Calculated net spin moments per atom of crystals that contain barium

We calculated the net spin moments per atom for 10 crystals that contain barium with PBE in VASP. The results are given in the table. The calculations started from structures that had been relaxed with PBEsol. We obtained the mean atomic mass from the formula of each crystal, not from the calculations.

| crystal | mean atomic mass (u) | net moment per atom (μB) |
|---|---|---|
| Ba2CdNiC6 (Fm-3m) | 52 | 0.0 |
| Ba2TiRuO6 (P4/mmm) | 52 | 0.0 |
| Ba2MoSnP4O16 (C2/m) | 36 | 0.1 |
| BaCoO3 (P6_3/mmc) | 49 | 0.2 |
| Ba2ReGeO6 (P-3m1) | 63 | 0.3 |
| BaCaRu2O6 (Pm) | 48 | 0.3 |
| BaSrRu2O6 (Pmma) | 52 | 0.3 |
| Ba2FeHgS4 (P4/mmm) | 82 | 0.4 |
| Ba2Co2S2OF2 (I4/mmm) | 57 | 0.6 |
| BaMnAu2 (P4/mmm) | 147 | 1.0 |

As a rule, though not without exceptions, the crystals with the larger net spin moment per atom were also those with the higher mean atomic mass. For BaCaRu2O6 compared with Ba2CdNiC6, the tendency was reversed. The net spin moment per atom was 0.3 μB against 0.0 μB, while the mean atomic mass was 48 u against 52 u, so BaCaRu2O6 had the larger net spin moment per atom and still the lower mean atomic mass.